Table of surface energy, electron affinity, band gap and mean nearest-neighbour distance for films with (010) faces

The table holds surface energy, electron affinity, band gap and mean nearest-neighbour distance for 6 films with (010) faces. The values come from PBE calculations run in VASP 6.6.1.

```
crystal          crystal structure    film  surface energy (J/m²)  electron affinity (eV)  band gap (eV)  mean nearest-neighbour distance (Å)
LaLuO3(010)                 P2_1/m   3.8 Å                   0.82                   1.570            3.1                               2.1447
RbAlO2(010)                 Pna2_1   8.0 Å                   1.04                   1.793            2.8                               2.0058
CsRbAu2Se2(010)               Amm2  14.3 Å                   0.13                   2.491            1.6                               2.8219
Al2SbP(010)                     Cm   4.1 Å                   0.50                   3.714            1.7                               2.3990
Ga2SbAs(010)                Pmc2_1  14.6 Å                   0.39                   4.267            0.2                               2.5455
Ga2InN3(010)                  Imm2  15.0 Å                   1.57                   5.044            0.8                               1.9760
```

The largest band gap in the table belongs to LaLuO3(010) (3.1 eV), the smallest to Ga2SbAs(010) (0.2 eV). The tendency is clear but not strict: a larger electron affinity usually means a smaller band gap. Al2SbP(010) and CsRbAu2Se2(010) do not fit. The electron affinity is larger for Al2SbP(010) (3.714 eV against 2.491 eV), while the band gap of Al2SbP(010) is larger (1.7 eV against 1.6 eV).